Calculated ionisation energy and band gap of films that contain gallium

The following table contains calculated ionisation energy and band gap for 10 films that contain gallium. The calculations were done with r2SCAN in GPAW 26.7.0.

| crystal | crystal structure | film | ionisation energy (eV) | band gap (eV) |
|---|---|---|---|---|
| GaIn4As5(100) | I-4 | 19.0 Å | 4.793 | 1.0 |
| AlGa4Sb5(100) | Imm2 | 8.8 Å | 4.845 | 0.9 |
| Ga3Sb2As(100) | I-4m2 | 4.2 Å | 5.046 | 1.0 |
| GaAs(110) | zinc blende | 16.1 Å | 5.178 | 1.2 |
| GaIn2SbAs2(010) | Cm | 4.3 Å | 5.242 | 1.6 |
| AlGa2As3(110) | Cmc2_1 | 11.8 Å | 5.390 | 1.6 |
| Al2GaAs3(010) | Imm2 | 18.3 Å | 5.427 | 1.3 |
| GaP(110) | zinc blende | 7.8 Å | 5.657 | 1.6 |
| GaAgSe2(110) | I-42d | 8.4 Å | 5.930 | 1.8 |
| AlGaS3(001) | C2/m | 20.3 Å | 6.809 | 1.8 |

In this set, the ionisation energy is highest for AlGaS3(001) and lowest for GaIn4As5(100). Looking at the band gaps and ionisation energies together, a larger band gap is mostly accompanied by a higher ionisation energy. This does not hold for GaIn2SbAs2(010) and Al2GaAs3(010). Although the band gap of GaIn2SbAs2(010) is larger (1.6 eV compared with 1.3 eV), its ionisation energy of 5.242 eV is lower than the 5.427 eV of Al2GaAs3(010). The 6 crystals that contain arsenic have a mean ionisation energy of 5.179 eV, compared with 5.810 eV for the others.